# A table of crystals of space group I-42d with band gaps

We ran TASK in GPAW on 8 crystals of space group I-42d. What came out is the band gaps you see in the table. Before these runs, the structures had already been relaxed, using r2SCAN. The mean atomic mass is just the formula, worked out. No calculation needed.

| crystal | band gap (eV) | mean atomic mass (u) |
|---|---|---|
| AgInTe2 | 1.022 | 119 |
| AlAuSe2 | 1.306 | 95 |
| ZrSe2 | 2.461 | 83 |
| GeSe2 | 2.519 | 77 |
| AlAgSe2 | 2.778 | 73 |
| ZnGeAs2 | 1.077 | 72 |
| AlCuSe2 | 2.283 | 62 |
| CuInS2 | 0.861 | 61 |

The band gap runs from 0.861 eV for CuInS2 up to 2.778 eV for AlAgSe2. Compare the mean atomic mass with the band gap. There's no clear pattern in this table. Here's a pair worth a look. Mean atomic mass: 62 u for AlCuSe2, 61 u for CuInS2. Close. Band gap: 2.283 eV and 0.861 eV. Not close.